Lattice parameter b and density of crystals of space group P2_1/c that contain chlorine

For 6 crystals of space group P2_1/c that contain chlorine we calculated the lattice parameter b and density with PBEsol in VASP, and the table collects those values.

```
crystal  b (Å)  density (g/cm³)
NaAuCl4   6.17            3.970
RbAuCl4   6.51            3.931
KAuCl4    6.33            3.750
K2SnCl6   7.25            2.692
K2TeCl6   7.58            2.618
K2TiCl6   6.91            2.413
```

There's a tendency here in the other direction. Where the density is higher, the lattice parameter b is usually smaller. Against the trend, RbAuCl4 has a higher density than KAuCl4, 3.931 g/cm³ against 3.750 g/cm³, and a lattice parameter b that is larger, 6.51 Å against 6.33 Å. Take the 3 crystals that contain gold. Their mean density is 3.884 g/cm³. For the remaining crystals it's 2.574 g/cm³. For density, the two ends are NaAuCl4 at 3.970 g/cm³ and K2TiCl6 at 2.413 g/cm³.